# A survey of films with (100) faces that contain tungsten: computed density of states near the Fermi level and work function

For 8 films with (100) faces that contain tungsten, the density of states near the Fermi level and work function listed in the table are results of calculations carried out with Quantum ESPRESSO 7.5 at the PBE level.

```
crystal          crystal structure                    film  DOS within 0.2 eV of the Fermi level (states/eV per atom)  work function (eV)
WMoSi2Ge2(100)                C2/m                  12.1 Å                                                      0.607                4.47
TaWSi4(100)                   Cmmm                   4.6 Å                                                      0.869                4.44
WMoSi2GeSn(100)                  –  8 Å, Sn at the surface                                                      0.590                4.42
WMo4(100)                     C2/m                  19.4 Å                                                      0.699                4.15
NbW2(100)                     Fmmm                   8.0 Å                                                      1.007                4.09
NbWMo(100)                    Fmm2                   6.4 Å                                                      1.434                3.90
TiTa2W3(100)                  P2/m                   8.4 Å                                                      1.134                3.87
TiW(100)                    P2_1/m                   8.2 Å                                                      1.260                3.56
```

Of the crystals in the table, WMoSi2Ge2(100) has the largest work function, at 4.47 eV, while TiW(100) has the smallest, at 3.56 eV. The data suggest that the density of states near the Fermi level is generally lower in crystals whose work function is larger. A counterexample is provided by WMoSi2Ge2(100), whose work function is larger than that of WMoSi2GeSn(100) (4.47 eV against 4.42 eV) while its density of states near the Fermi level is higher (0.607 states/eV per atom against 0.590 states/eV per atom). The 3 crystals that contain silicon have a mean work function of 4.44 eV, compared with 3.91 eV for the remainder.